**Computed formation energy and mean nearest-neighbour distance of crystals that contain germanium**

Using SevenNet and SevenNet-0, the formation energy and mean nearest-neighbour distance were calculated for 8 crystals that contain germanium. The results are tabulated below.

```
crystal	formation energy (eV/atom)	mean nearest-neighbour distance (Å)
Ge5Sn (C2/m)	0.02	2.53
NiSiGe (P4/nmm)	-0.29	2.41
PdRu3SiGe3 (Pm)	-0.41	2.46
CoPd3Si2Ge2 (Pm)	-0.48	2.38
Y2SiGe (Amm2)	-0.89	2.78
GeO2 (Pbcn)	-1.62	1.90
K2GeSnO4 (C2)	-1.63	2.07
Mg2CuGeO4 (Cm)	-1.71	1.99
```

The mean nearest-neighbour distances range from 1.90 Å for GeO2 to 2.78 Å for Y2SiGe. The mean nearest-neighbour distances and formation energies broadly follow each other: where the mean nearest-neighbour distance is larger, the formation energy is mostly higher too. The trend does not hold for Y2SiGe and NiSiGe. Although the mean nearest-neighbour distance of Y2SiGe is larger (2.78 Å compared with 2.41 Å), its formation energy of −0.89 eV/atom is lower than the −0.29 eV/atom of NiSiGe.